# Mean nearest-neighbour distance, Young's modulus and density of crystals of two elements

Below you'll find 9 crystals of two elements with their mean nearest-neighbour distance, Young's modulus and density. These are calculated values. The method was PBEsol, run in VASP. The mean atomic mass column comes straight from the formula, not from any calculation.

| crystal | structure | mean nearest-neighbour distance (Å) | mean atomic mass (u) | Young's modulus (GPa) | density (g/cm³) |
|---|---|---|---|---|---|
| KBa | CsCl type | 4.39 | 88.2 | 6.39 | 2.3 |
| YNb | WC type | 3.15 | 90.9 | 59.13 | 6.7 |
| GaBi | wurtzite | 2.74 | 139.4 | 55.23 | 7.3 |
| Fe3Pd | Fm-3m | 2.52 | 68.5 | 166.37 | 9.2 |
| Mn3Fe | Cu3Au type | 2.43 | 55.2 | 408.86 | 9.0 |
| FeS2 | Pnnm | 2.19 | 40.0 | 329.09 | 5.1 |
| GaN | NiAs type | 2.13 | 41.9 | 147.49 | 7.2 |
| RuB2 | Fddd | 2.02 | 40.9 | 487.20 | 7.7 |
| Ta2O5 | I4/mmm | 1.91 | 63.1 | 147.30 | 5.6 |

Mean atomic mass and Young's modulus mostly move in opposite directions. Where the mean atomic mass is higher, the Young's modulus is usually lower. Compare YNb with KBa. YNb has the higher mean atomic mass of the two, 90.9 u against 88.2 u. Its Young's modulus is still higher, 59.13 GPa against 6.39 GPa. RuB2 comes out with the highest Young's modulus, 487.20 GPa. At the other end is KBa, with 6.39 GPa.